**How crystals that contain aluminium compare: Poisson's ratio, elastic constant C11 and shear modulus**

GPAW 26.7.0 was used to compute the Poisson's ratio, elastic constant C11 and shear modulus of 10 crystals that contain aluminium with PBE. The table collects the results.

| crystal | structure | Poisson's ratio | C11 (GPa) | shear modulus (GPa) |
|---|---|---|---|---|
| ScAlGaN3 | P3m1 | 0.234 | 455 | 144.45 |
| TaAlRu2 | Heusler | 0.267 | 426 | 132.62 |
| AlRh | CsCl type | 0.303 | 281 | 87.38 |
| Mn3Al | Fm-3m | 0.281 | 239 | 89.76 |
| AlNi | R-3m | 0.312 | 221 | 62.34 |
| Al2Pd | antifluorite | 0.363 | 147 | 33.19 |
| LaAl2 | cubic Laves | 0.218 | 138 | 46.77 |
| YZnAlPd | F-43m | 0.417 | 118 | 16.36 |
| ZnAl2Se4 | spinel | 0.282 | 93 | 34.34 |
| MgAl | R-3m | 0.278 | 82 | 27.65 |

At the top for elastic constant C11 stands ScAlGaN3, with 455 GPa. At the bottom stands MgAl, with 82 GPa. Sort the crystals by shear modulus, and the elastic constant C11 mostly climbs along with it. Not every crystal fits. Mn3Al has a higher shear modulus than AlRh, 89.76 GPa against 87.38 GPa. Yet its elastic constant C11 is lower, 239 GPa against 281 GPa.